The table below lists the band gap and formation energy of 8 crystals that contain cadmium, which we calculate with r2SCAN in VASP.

| crystal | structure | band gap (eV) | formation energy (eV/atom) |
|---|---|---|---|
| CdF2 | P6_222 | 4.418 | -2.14 |
| ZnCd3TeSe3 | Amm2 | 1.050 | -0.71 |
| ZnCd2Te3 | Imm2 | 1.276 | -0.56 |
| CsCd4As3 | R-3m | 0.000 | -0.35 |
| Ca2CdH6 | I4/mmm | 0.341 | -0.31 |
| Cd3Pd | Cu3Au type | 0.000 | -0.23 |
| CdPtSi | half-Heusler | 0.000 | -0.20 |
| Cd7Sb | P4/mmm | 0.000 | 0.07 |

Most crystals that have a higher formation energy show a smaller band gap. The tendency does not hold for ZnCd2Te3 and ZnCd3TeSe3. With -0.56 eV/atom against -0.71 eV/atom, ZnCd2Te3 has the higher formation energy, yet its band gap (1.276 eV) is larger than that of ZnCd3TeSe3 (1.050 eV).